# Table of calculated minimum direct gap and ionisation energy: films that contain barium

The table collects the calculated minimum direct gap and ionisation energy of 12 films that contain barium, obtained with r2SCAN as implemented in VASP.

| crystal | crystal structure | film | minimum direct gap (eV) | ionisation energy (eV) |
|---|---|---|---|---|
| BaAgAs(11-20) | P6_3/mmc | 6.8 Å | 0.185 | 3.66 |
| Ba2Si(111) | antifluorite | 18.5 Å | 0.346 | 1.92 |
| Ba3P4(010) | Fdd2 | 4.6 Å | 1.340 | 2.75 |
| BaTeS2(100) | P-42_1m | 14.4 Å | 1.482 | 5.48 |
| BaSnS2(010) | P2_1/c | 12.5 Å | 2.370 | 4.03 |
| BaO(001) | rock salt | 11.0 Å | 2.626 | 3.16 |
| Ba2YNbO6(110) | Fm-3m | 11.9 Å | 2.959 | 5.42 |
| BaO2(001) | I4/mmm | 6.8 Å | 3.014 | 4.64 |
| BaNa2S2(11-20) | P-3m1 | 13.6 Å | 3.058 | 4.55 |
| BaH2(100) | Pnma | 13.3 Å | 3.513 | 4.96 |
| BaGeO3(001) | P2_12_12_1 | 19.3 Å | 4.110 | 5.43 |
| BaCl2(010) | Pnma | 4.7 Å | 6.368 | 8.17 |

Crystals with a larger minimum direct gap tend to have a higher ionisation energy as well. One deviation is seen for BaNa2S2(11-20) compared with BaTeS2(100): the minimum direct gap is larger for BaNa2S2(11-20) (3.058 eV) than for BaTeS2(100) (1.482 eV), whereas the ionisation energy of BaNa2S2(11-20) (4.55 eV) is lower than that of BaTeS2(100) (5.48 eV). The highest ionisation energy in the table is found for BaCl2(010) (8.17 eV), and the lowest ionisation energy for Ba2Si(111) (1.92 eV).